# The volume per atom and density of crystals that contain selenium

The following table contains the volume per atom and density of 11 crystals that contain selenium. None of the values are measured. They were obtained from calculations with MACE-MPA-0 in MACE. The mean atomic mass is not a result of the calculations. It follows directly from the chemical formula.

```
crystal      structure  mean atomic mass (u)  volume per atom (Å³)  density (g/cm³)
MgCd3Se3S          R3m                  78.8                28.432             4.60
Cd3Se2S             Cm                  87.9                28.907             5.05
KNi2Se2         I4/mmm                  62.9                19.813             5.27
Ba3ZnP2Se       P4/mmm                  88.3                34.997             4.19
BiSb3Te4Se2       Imm2                 124.3                30.864             6.69
MgZnSeS            R3m                  50.2                23.596             3.53
Mg2TeSe          P-4m2                  63.8                30.397             3.48
Pt2Pb3SeS4          Cm                 121.9                23.537             8.60
Ga2In2Te3Se       Fmm2                 103.9                30.516             5.65
Ca8MgCdSe10       P3m1                  62.4                31.383             3.30
InAgTeSe            Cc                 107.3                32.008             5.57
```

The values of density span the interval between Ca8MgCdSe10, at 3.30 g/cm³, and Pt2Pb3SeS4, at 8.60 g/cm³. The density and the mean atomic mass tend to rise together: most crystals with a higher density also have a higher mean atomic mass.

A case that does not fit is that of KNi2Se2 and Ba3ZnP2Se. The density is 5.27 g/cm³ for KNi2Se2 and 4.19 g/cm³ for Ba3ZnP2Se, and the mean atomic mass is 62.9 u and 88.3 u, so the crystal with the higher density here has the lower mean atomic mass. Despite its heavier atoms, Ba3ZnP2Se has the lower density. Each atom of Ba3ZnP2Se takes up 34.997 Å³, while each atom of KNi2Se2 takes up 19.813 Å³, and this difference accounts for the result. Averaged over the 4 crystals that contain magnesium, the density is 3.73 g/cm³. For the remaining crystals the mean is 5.86 g/cm³.